Using VASP at the PBEsol level, we computed the maximum gap near the Fermi level and substitution energy of 13 point defects in crystals that contain germanium. The table collects these results.

```
crystal      crystal structure                             defect  max. gap near the Fermi level (eV)  substitution energy (eV)
Sc2GeTe4                     –  Hg-doped, sheet, cell of 28 atoms                                 0.2                     3.048
BeGeP2                   I-42d          B-doped, cell of 32 atoms                                 0.5                     1.141
Si4Ge                     R-3m         Sb-doped, cell of 40 atoms                                 0.2                     0.920
K2Ag2SiGeO6                 C2         Ni-doped, cell of 36 atoms                                 0.4                     0.707
SiGe                      P3m1         As-doped, cell of 36 atoms                                 0.2                     0.527
Ru4Si3Ge                    R3         As-doped, cell of 32 atoms                                 0.2                     0.511
Ge2TeS                      Cm         Cu-doped, cell of 32 atoms                                 0.3                     0.483
Si3GeO8                    R-3         Al-doped, cell of 24 atoms                                 3.1                     0.464
Si9Ge                      R3m          P-doped, cell of 30 atoms                                 0.4                     0.305
ZnGeP2                   I-42d         As-doped, cell of 32 atoms                                 1.1                     0.215
K3LiGe4                   Pnma         Sr-doped, cell of 32 atoms                                 0.8                     0.116
ZrHfGe2O8                  I-4         Al-doped, cell of 24 atoms                                 4.0                    -1.155
CdGeO3                    R-3c         Si-doped, cell of 40 atoms                                 1.2                    -2.587
```

In most cases, the crystal with the larger maximum gap near the Fermi level has the lower substitution energy. A counterexample is found in B-doped BeGeP2 and As-doped Ru4Si3Ge: 0.5 eV against 0.2 eV in maximum gap near the Fermi level, so B-doped BeGeP2 has the larger maximum gap near the Fermi level, but 1.141 eV against 0.511 eV in substitution energy, so its substitution energy is higher.

Another case that goes against the trend involves Al-doped Si3GeO8 and Sr-doped K3LiGe4. Although the maximum gap near the Fermi level of Al-doped Si3GeO8 (3.1 eV) is larger than that of Sr-doped K3LiGe4 (0.8 eV), the substitution energy of Al-doped Si3GeO8 (0.464 eV) is higher than that of Sr-doped K3LiGe4 (0.116 eV). The substitution energy ranges from -2.587 eV for Si-doped CdGeO3 to 3.048 eV for Hg-doped Sc2GeTe4. These are neutral defects. The energies assume that atoms are exchanged with the pure elements.